### Lattice parameter a and density across crystals with the rock-salt structure

For 7 crystals with the rock-salt structure, the table gives the lattice parameter a and density as PBE+D3(BJ) calculations in VASP yield them. We derive the mean atomic mass from the formula rather than from the calculations.

| crystal | a (Å) | mean atomic mass (u) | density (g/cm³) |
|---|---|---|---|
| GaN | 4.24 | 41.87 | 7.3 |
| LaS | 5.81 | 85.48 | 5.8 |
| SnTe | 6.31 | 123.16 | 6.5 |
| CdO | 4.74 | 64.20 | 8.0 |
| SrTe | 6.62 | 107.61 | 4.9 |
| InTe | 6.18 | 121.21 | 6.8 |
| HfC | 4.62 | 95.25 | 12.9 |

SrTe has the largest lattice parameter a in the table, 6.62 Å, and GaN the smallest, 4.24 Å. Crystals with a larger lattice parameter a tend to have a higher mean atomic mass as well. One exception involves LaS and HfC. Although LaS has the larger lattice parameter a, with 5.81 Å against 4.62 Å, its mean atomic mass of 85.48 u is lower than that of HfC, 95.25 u. A mean lattice parameter a of 6.37 Å characterizes the 3 crystals that contain tellurium, while the remaining crystals average 4.85 Å.